The table covers 15 bismuth-doped crystals. Their distance to the site's neighbours, change in volume per atom and substitution energy were obtained from calculations with PET-OMAD-S in UPET 0.3.1.

| crystal | crystal structure | defect | mean distance to neighbours (Å) | change in volume (%) | substitution energy (eV) |
|---|---|---|---|---|---|
| ZnSnAs2 | P-4m2 | Bi-doped, cell of 32 atoms | 2.8201 | 3.8 | 1.771 |
| ZnSiAs2 | I-42d | Bi-doped, cell of 32 atoms | 2.7065 | 3.1 | 1.424 |
| HgZnTe2 | I-42d | Bi-doped, cell of 32 atoms | 2.7208 | 0.3 | 1.277 |
| W3Si5Ge | Fmm2 | Bi-doped, cell of 27 atoms | 2.7460 | 3.8 | 4.073 |
| Mg3Zn2O5 | I4/mmm | Bi-doped, cell of 50 atoms | 2.3092 | 4.2 | 6.477 |
| ZnS | R3m | Bi-doped, cell of 30 atoms | 2.6877 | 3.8 | 2.725 |
| CuInS2 | I-42d | Bi-doped, cell of 32 atoms | 2.7844 | 3.7 | 2.124 |
| TiMoN2 | P-6m2 | Bi-doped, cell of 36 atoms | 2.3464 | 3.8 | 7.555 |
| CdSbS2Br | C2/m | Bi-doped, cell of 30 atoms | 2.8244 | 2.4 | 0.693 |
| Si7Ge | Pm | Bi-doped, cell of 32 atoms | 2.6384 | 2.0 | 1.364 |
| BaNbS3 | P6_3/mmc | Bi-doped, cell of 30 atoms | 2.7273 | 4.7 | 2.784 |
| Cd3TeSe2 | P-3m1 | Bi-doped, cell of 24 atoms | 3.0465 | 0.5 | 0.926 |
| PdSb | NiAs type | Bi-doped, cell of 32 atoms | 2.8251 | 0.6 | 0.223 |
| Si2Ge3C | P3m1 | Bi-doped, cell of 24 atoms | 2.6071 | 3.6 | 1.702 |
| Nb3Sn | Pm-3n | Bi-doped, cell of 32 atoms | 2.9700 | 0.4 | 0.613 |

Substitution energy and distance to the site's neighbours mostly move in opposite directions in this set. Compare Bi-doped W3Si5Ge and Bi-doped Si7Ge: substitution energy 4.073 eV and 1.364 eV, distance to the site's neighbours 2.7460 Å and 2.6384 Å. Despite the higher substitution energy, Bi-doped W3Si5Ge has the larger distance to the site's neighbours. Likewise, Bi-doped ZnSnAs2 has a higher substitution energy than Bi-doped HgZnTe2 (1.771 eV vs. 1.277 eV) but the larger distance to the site's neighbours of the two (2.8201 Å vs. 2.7208 Å). In the table, Bi-doped Mg3Zn2O5 has the smallest distance to the site's neighbours, 2.3092 Å, and Bi-doped Cd3TeSe2 the largest, 3.0465 Å.

The energies refer to neutral defects and to atoms taken from or given to the pure elements.